Using GPAW at the PBEsol level, I obtained the bulk modulus, formation energy, band gap and elastic constant C11 for 9 crystals of space group P4/mmm that contain fluorine, as tabulated below.

| crystal | bulk modulus (GPa) | formation energy (eV/atom) | band gap (eV) | C11 (GPa) |
|---|---|---|---|---|
| K4HF3 | 26.9 | -2.085 | 3.59 | 47.6 |
| TaSF2 | 117.7 | -2.003 | 0.00 | 283.7 |
| Al2GaF9 | 133.0 | -3.181 | 4.93 | 329.8 |
| K2PtF4 | 23.1 | -2.085 | 1.71 | 43.7 |
| YH2F | 47.5 | -1.504 | 2.31 | 99.7 |
| CsGeI2F | 28.9 | -1.417 | 0.51 | 58.1 |
| AlPbS2F | 93.9 | -1.406 | 0.19 | 167.4 |
| BaAlS2F | 82.4 | -2.083 | 0.00 | 151.1 |
| Tl2BrF | 23.8 | -1.074 | 1.16 | 34.1 |

- In general, the elastic constant C11 is higher where the bulk modulus is higher, although the trend is not strict.
- Compare Tl2BrF and K2PtF4. The bulk modulus of Tl2BrF is higher (23.8 GPa against 23.1 GPa), but its elastic constant C11 is lower (34.1 GPa against 43.7 GPa), contrary to the tendency.
- I find the highest bulk modulus for Al2GaF9 and the lowest for K2PtF4, at 133.0 GPa and 23.1 GPa respectively.
- Among the crystals, 3 contain aluminium. Their mean bulk modulus is 103.1 GPa, compared with 44.6 GPa for the others.

The band gaps from PBEsol should be read as lower than what experiments usually find.